Calculations with PBEsol, carried out in Quantum ESPRESSO, provide the lattice parameter a and formation energy of the 7 crystals of space group P-4m2 that contain lead listed below. Unlike the other columns, the mean atomic mass derives from the chemical formula alone.

```
crystal      a (Å)  formation energy (eV/atom)  mean atomic mass (u)
ZnPbS2        4.03                      -0.468                    84
CdPbSe2       4.48                      -0.376                   119
Ni3Pt3Pb2     3.91                       0.003                   147
Fe3Co3Pb2C2   3.83                       0.220                    78
LiAgPbN2      3.83                       0.574                    70
SiPbC2        3.36                       0.741                    65
SnPb2C        3.58                       0.918                   136
```

The lattice parameter a ranges from 3.36 Å for SiPbC2 to 4.48 Å for CdPbSe2. In general, crystals with a higher formation energy have a smaller lattice parameter a, although the relation is not strict. The tendency is not followed by CdPbSe2 and ZnPbS2. Here CdPbSe2 has the higher formation energy, -0.376 eV/atom compared with -0.468 eV/atom, while its lattice parameter a of 4.48 Å is larger than the value of 4.03 Å for ZnPbS2.